Density and volume per atom across crystals of space group Immm

Calculations with LDA in GPAW supplied the density and volume per atom shown for the 11 crystals of space group Immm in this table. No calculation lies behind the mean atomic mass, which is determined by the composition given in the formula.

```
crystal,mean atomic mass (u),density (g/cm³),volume per atom (Å³)
Al3Ga2,44.08,4.49,16.312
FeNi4,58.12,9.49,10.176
Sr2CuO3,47.80,5.76,13.770
TiNb2C3,44.95,7.16,10.430
Al3Si2,27.42,3.04,14.979
VPd2,87.93,10.81,13.512
Si3GeO8,23.74,4.85,8.127
Ca2CuO3,31.95,4.49,11.818
TaPd2,131.26,14.63,14.904
Ba2CuO3,64.37,6.58,16.238
HfTa2C3,96.07,14.39,11.084
```

The density ranges from 3.04 g/cm³ for Al3Si2 to 14.63 g/cm³ for TaPd2. As a rule, though with exceptions, a crystal whose density is higher also has a higher mean atomic mass.

Not every pair follows it, however. For Si3GeO8 the density is 4.85 g/cm³ and for Al3Ga2 it is 4.49 g/cm³, so Si3GeO8 has the higher density, but its mean atomic mass of 23.74 u is lower than the 44.08 u found for Al3Ga2. The lower density of Al3Ga2 comes entirely from the space its atoms occupy. At 16.312 Å³ per atom, compared with 8.127 Å³ for Si3GeO8, the larger volume more than offsets the heavier atoms. In the sequence Ca2CuO3 4.49 g/cm³, Sr2CuO3 5.76 g/cm³, Ba2CuO3 6.58 g/cm³, only one element changes, descending its group, and the density goes up each time. Averaged over the 4 crystals that contain oxygen, the density is 5.42 g/cm³, against 9.14 g/cm³ for the rest.